### The mean nearest-neighbour distance and surface energy of films that contain aluminium

The values in the table below are the mean nearest-neighbour distance and surface energy of 11 films that contain aluminium, calculated with SevenNet-0 using SevenNet.

```
crystal            crystal structure    film  mean nearest-neighbour distance (Å)  surface energy (J/m²)
Al4Sb3As(010)                     Cm  10.7 Å                                2.561                   0.46
Ga3AlAs4(11-20)                 P3m1   6.0 Å                                2.458                   0.50
Al4CuPt(100)                    I422   6.1 Å                                2.538                   1.09
Y2Al2SiGe(010)                  Amm2   6.0 Å                                2.752                   1.10
AlB2(11-20)                   P6/mmm   6.0 Å                                1.904                   1.42
Zr3AlIn2(110)                 P4/mmm   6.5 Å                                2.973                   1.43
TiAl2CoNi2(11-20)               P3m1   6.2 Å                                2.438                   1.54
ZrAl3(100)                    I4/mmm   6.0 Å                                2.818                   1.56
Al2NiRu(110)                  P4/mmm   6.3 Å                                2.478                   1.71
AlN(10-10)                  wurtzite  10.8 Å                                1.846                   2.08
VMn2Al(110)                  Heusler   6.2 Å                                2.475                   2.29
```

Zr3AlIn2(110) comes out with the largest mean nearest-neighbour distance in the table (2.973 Å), and AlN(10-10) with the smallest mean nearest-neighbour distance (1.846 Å). Between the surface energy and the mean nearest-neighbour distance I can see no clear relation in this table. A similar surface energy does not guarantee a similar mean nearest-neighbour distance: AlB2(11-20) and Zr3AlIn2(110) have surface energies of 1.42 J/m² and 1.43 J/m² but mean nearest-neighbour distances of 1.904 Å and 2.973 Å.